### Crystals of space group Fd-3m and their calculated Fermi velocities

For 12 crystals of space group Fd-3m, the table gives the Fermi velocities. These are calculated values, obtained with LDA (VWN) in FLEUR MaX-R8.1. The atomic positions and cell shapes come from an earlier relaxation with PBEsol. We include the mean atomic mass for reference. It comes from the chemical formula, not from the calculations.

| crystal | mean atomic mass (u) | mean Fermi velocity (×10⁵ m/s) |
|---|---|---|
| LiAl | 16.96 | 5.48 |
| LiZn | 36.16 | 10.10 |
| AlAg | 67.43 | 9.19 |
| NaIn | 68.91 | 7.65 |
| ZnAg | 86.62 | 14.21 |
| ZnCd | 88.89 | 15.21 |
| RbIn | 100.14 | 4.32 |
| CdAg | 110.14 | 14.83 |
| InAg | 111.34 | 11.21 |
| InCd | 113.61 | 11.61 |
| CsIn | 123.86 | 3.42 |
| ZnAu | 131.18 | 14.14 |

The Fermi velocity ranges from 3.42 ×10⁵ m/s for CsIn up to 15.21 ×10⁵ m/s for ZnCd. If we sort the crystals by mean atomic mass, their Fermi velocity follows no clear pattern.